## Table of shear modulus and mean nearest-neighbour distance for crystals of two elements

This table gives calculated shear modulus and mean nearest-neighbour distance for 7 crystals of two elements. The method is PBE, and the program is ABINIT 10.8.3.

\begin{tabular}{lrr}
\hline
crystal & shear modulus (GPa) & mean nearest-neighbour distance (Å) \\
\hline
HgO (wurtzite) & 6.6 & 2.27 \\
YBr3 (ReO3 type) & 14.0 & 2.80 \\
YH3 (ReO3 type) & 14.7 & 2.13 \\
LiAg2 (P-3m1) & 20.4 & 2.78 \\
LiCl (rock salt) & 20.4 & 2.58 \\
GeSe (rock salt) & 43.8 & 2.83 \\
HfAl3 (Cu3Au type) & 63.1 & 2.89 \\
\hline
\end{tabular}

Of all entries, HfAl3 shows the largest mean nearest-neighbour distance and YH3 the smallest mean nearest-neighbour distance. There is a tendency for the mean nearest-neighbour distance to be larger in crystals whose shear modulus is higher. LiCl and YBr3 go against the tendency. With 20.4 GPa against 14.0 GPa, the shear modulus of LiCl is higher, while its mean nearest-neighbour distance, 2.58 Å, is smaller than that of YBr3, 2.80 Å.